In this section we look at 7 crystals that contain vanadium, whose bulk modulus and Debye temperature were calculated with MACE-MPA-0 in MACE 0.3.16 and are given in the table below. The column for the mean atomic mass requires no calculation, as it is given by the formula of each crystal.

| crystal | structure | bulk modulus (GPa) | elastic Debye temperature (K) | mean atomic mass (u) |
|---|---|---|---|---|
| VCoAs2 | Pmn2_1 | 129.1 | 417.2 | 65 |
| K2TaVO6 | Fm-3m | 171.4 | 634.6 | 41 |
| VCdN2 | R-3m | 173.8 | 379.5 | 48 |
| V2MnCo | P4/mmm | 197.9 | 427.3 | 54 |
| TaVN2 | P-6m2 | 255.8 | 482.1 | 65 |
| Ti4V4CN7 | Amm2 | 264.2 | 783.8 | 32 |
| Ta2VN3 | P-62m | 401.9 | 303.3 | 76 |

In most cases, a crystal with a higher Debye temperature has a lower mean atomic mass, though this should be read as a tendency rather than a strict rule. The tendency does not hold for TaVN2 and VCdN2. With a higher Debye temperature (482.1 K against 379.5 K), TaVN2 still has a higher mean atomic mass (65 u against 48 u).